Listed below are the minimum optical phonon frequency, transverse speed of sound, Young's modulus and longitudinal speed of sound of 9 crystals of space group Imm2, as calculated with PBEsol using VASP.

```
crystal	min. optical phonon at Γ (cm⁻¹)	transverse speed of sound (km/s)	Young's modulus (GPa)	longitudinal speed of sound (km/s)
TaNbP2	163.49	3.646	301.9	6.42
AlGa4As4P	63.01	3.041	110.0	5.26
Ga5SbAs2P2	48.24	2.933	107.0	5.06
AlGa3InAs5	46.60	2.736	95.6	4.81
Mg3TeSeS	54.20	2.098	38.3	4.51
Mg4CdSe4S	43.11	2.077	42.1	4.46
Cd5TeSe2S2	33.42	1.711	43.4	3.69
CaZn2SeS2	41.77	1.685	29.9	4.24
Cd4HgTe5	21.83	1.507	38.0	3.10
```

The transverse speeds of sound and longitudinal speeds of sound in the table are broadly correlated: crystals with a higher transverse speed of sound mostly show a higher longitudinal speed of sound. Counter to this tendency, the longitudinal speed of sound of Cd5TeSe2S2 (3.69 km/s) is lower than that of CaZn2SeS2 (4.24 km/s), even though the transverse speed of sound of Cd5TeSe2S2 is higher (1.711 km/s vs 1.685 km/s).

The longitudinal speed of sound is highest for TaNbP2 (6.42 km/s) and lowest for Cd4HgTe5 (3.10 km/s). Averaged over the 3 crystals that contain phosphorus, the longitudinal speed of sound is 5.58 km/s. For the other crystals, the average is 4.13 km/s.